### Computed elastic constant C11, shear modulus and elastic constant C13 of selected crystals that contain niobium

The table below gives the elastic constant C11, shear modulus and elastic constant C13 of 16 crystals that contain niobium, calculated with PBEsol in the unnamed code.

<table>
<tr><th>crystal</th><th>C11 (GPa)</th><th>shear modulus (GPa)</th><th>C13 (GPa)</th></tr>
<tr><td>TaNbRu3W (P4mm)</td><td>363.4</td><td>69.8</td><td>236</td></tr>
<tr><td>HfNbWC3 (P3m1)</td><td>572.9</td><td>207.0</td><td>216</td></tr>
<tr><td>TaNbMoC2 (R3m)</td><td>507.3</td><td>150.8</td><td>206</td></tr>
<tr><td>Nb3MoN4 (P-6m2)</td><td>614.5</td><td>182.3</td><td>201</td></tr>
<tr><td>NbC (NiAs type)</td><td>562.5</td><td>144.8</td><td>201</td></tr>
<tr><td>TaNbRu2 (P4/mmm)</td><td>426.6</td><td>88.2</td><td>196</td></tr>
<tr><td>Nb3SnPb2O9 (P-3m1)</td><td>246.5</td><td>36.0</td><td>188</td></tr>
<tr><td>NbCu2Pt (P4/mmm)</td><td>249.6</td><td>24.4</td><td>169</td></tr>
<tr><td>NbAu3 (P4/mmm)</td><td>236.3</td><td>48.3</td><td>166</td></tr>
<tr><td>NbCuPtRu (P4mm)</td><td>312.4</td><td>85.0</td><td>165</td></tr>
<tr><td>NbAl5Co4 (P4/mmm)</td><td>310.0</td><td>111.1</td><td>131</td></tr>
<tr><td>Nb2C (CdI2 type)</td><td>427.9</td><td>57.1</td><td>129</td></tr>
<tr><td>Nb2SiC (P-6m2)</td><td>283.7</td><td>78.0</td><td>124</td></tr>
<tr><td>HfTaNb2C4 (I-4m2)</td><td>703.5</td><td>223.4</td><td>112</td></tr>
<tr><td>HfTi2NbN4 (P4/mmm)</td><td>544.6</td><td>183.1</td><td>111</td></tr>
<tr><td>LiNbO3 (R-3c)</td><td>281.2</td><td>95.0</td><td>100</td></tr>
</table>

Of all entries, LiNbO3 shows the lowest elastic constant C13, 100 GPa, while TaNbRu3W shows the highest, 236 GPa. No clear trend links the elastic constant C11 to the elastic constant C13 in the data shown.